The table below lists the mean nearest-neighbour distances of 17 crystals of three elements, calculated with PBEsol in GPAW 26.7.0. The mean atomic mass in the table is not a result of the calculations but follows directly from the formula.

| crystal | mean atomic mass (u) | mean nearest-neighbour distance (Å) |
|---|---|---|
| NaZnP (half-Heusler) | 39.8 | 2.62 |
| CdSnP2 (P-4m2) | 73.3 | 2.53 |
| SrNi2O3 (Cmmm) | 42.2 | 1.98 |
| NbAl6W (P4/mmm) | 54.8 | 2.70 |
| Ta3VC4 (Cmmm) | 80.2 | 2.18 |
| HfTiSe4 (P-4m2) | 90.4 | 2.60 |
| ZnReS4 (P2/m) | 63.3 | 2.29 |
| K6SeC (P-6m2) | 40.7 | 3.12 |
| ZrHf2C3 (P-3m1) | 80.7 | 2.31 |
| In4SbAs3 (P-43m) | 100.7 | 2.66 |
| Fe6SiGe2 (P-62m) | 56.5 | 2.37 |
| GaIn3S4 (I422) | 67.8 | 2.67 |
| CaTi2S4 (C2/m) | 37.7 | 2.48 |
| HfInC2 (P2/m) | 79.3 | 2.31 |
| PdIrGe (P4/nmm) | 123.8 | 2.42 |
| Pb5Te2Se3 (C2/m) | 152.8 | 3.08 |
| Al4CoCu (I422) | 38.4 | 2.47 |

Within this table, mean nearest-neighbour distance cannot be predicted from mean atomic mass in any evident way. In terms of mean nearest-neighbour distance, K6SeC comes out on top with 3.12 Å, and SrNi2O3 at the bottom with 1.98 Å.